Calculated heat capacity at 300 K, density, lattice parameter c and elastic constant C13 for crystals of space group I-4 that contain sulfur

Below are the heat capacity at 300 K, density, lattice parameter c and elastic constant C13 of 11 crystals of space group I-4 that contain sulfur. Each value was computed with PET-OMAD-S in UPET 0.3.1.

<table>
<tr><th>crystal</th><th>isobaric heat capacity at 300 K (J/(K·mol of atoms))</th><th>density (g/cm³)</th><th>c (Å)</th><th>C13 (GPa)</th></tr>
<tr><td>CdSO4</td><td>16.9</td><td>3.24</td><td>7.7285</td><td>14</td></tr>
<tr><td>AlPS4</td><td>21.0</td><td>2.34</td><td>8.5903</td><td>23</td></tr>
<tr><td>TiSnS4</td><td>22.6</td><td>3.18</td><td>9.9864</td><td>14</td></tr>
<tr><td>AlGaCdS4</td><td>22.2</td><td>3.62</td><td>10.1236</td><td>33</td></tr>
<tr><td>Al2CdS4</td><td>21.7</td><td>3.16</td><td>10.1469</td><td>33</td></tr>
<tr><td>AlGaHgS4</td><td>22.3</td><td>4.56</td><td>10.1653</td><td>31</td></tr>
<tr><td>HfSnS4</td><td>23.0</td><td>4.21</td><td>10.1720</td><td>13</td></tr>
<tr><td>Al2HgS4</td><td>21.8</td><td>4.11</td><td>10.2098</td><td>32</td></tr>
<tr><td>Ga2HgS4</td><td>22.7</td><td>5.00</td><td>10.2312</td><td>32</td></tr>
<tr><td>ZnGa2S4</td><td>22.4</td><td>3.87</td><td>10.3270</td><td>35</td></tr>
<tr><td>In2CdS4</td><td>23.0</td><td>4.41</td><td>11.0406</td><td>24</td></tr>
</table>

As a rule, a higher heat capacity at 300 K goes with a larger lattice parameter c, though not in every case. TiSnS4 and Al2HgS4 run against this tendency. Although the heat capacity at 300 K of TiSnS4 is higher, 22.6 J/(K·mol of atoms) as against 21.8 J/(K·mol of atoms), its lattice parameter c (9.9864 Å) is smaller than that of Al2HgS4 (10.2098 Å).